**Calculated substitution energy and distance to the site's neighbours for point defects in crystals that contain selenium**

Each of the 12 point defects in crystals that contain selenium in the table was calculated with PBEsol in GPAW, and the columns give the substitution energy and distance to the site's neighbours that came out.

| crystal | crystal structure | defect | substitution energy (eV) | mean distance to neighbours (Å) |
|---|---|---|---|---|
| Cd4Te3Se | P-43m | Bi-doped, cell of 32 atoms | 2.084 | 2.8116 |
| Ge4TeSe3 | R3m | Sb-doped, cell of 32 atoms | 0.609 | 2.8109 |
| Na3AsSe3 | P2_13 | S-doped, cell of 28 atoms | -0.189 | 2.2707 |
| Cu2ZnSnSe4 | I-42m | Pb-doped, cell of 32 atoms | 1.071 | 2.8568 |
| GeSnTeSe | R3m | Sb-doped, cell of 28 atoms | 0.767 | 2.7892 |
| ZrSnSe2S2 | Cc | Al-doped, cell of 24 atoms | -0.666 | 2.5226 |
| GeSe2 | – | Zr-doped, sheet, cell of 36 atoms | -2.915 | 2.6768 |
| Sn2SeS3 | Imm2 | Br-doped, cell of 24 atoms | -0.478 | 2.8834 |
| K2CdSe2O6 | R-3m | Bi-doped, cell of 44 atoms | 2.198 | 2.0027 |
| Cu3SbSe4 | I-42m | Pd-doped, cell of 32 atoms | 0.339 | 2.4425 |
| ZnCdSeS | P3m1 | Br-doped, cell of 36 atoms | 0.578 | 2.7649 |
| Zn3SeS2 | P3m1 | Cl-doped, cell of 24 atoms | 1.238 | 2.5362 |

The largest distance to the site's neighbours belongs to Br-doped Sn2SeS3 (2.8834 Å), the smallest distance to the site's neighbours to Bi-doped K2CdSe2O6 (2.0027 Å). In this table the substitution energy and the distance to the site's neighbours show no clear relation to each other. For the 3 crystals that contain tellurium, the distance to the site's neighbours averages 2.8039 Å, compared with 2.5507 Å for all the others.

The defect energies are for neutral defects, with atoms exchanged with the pure elements.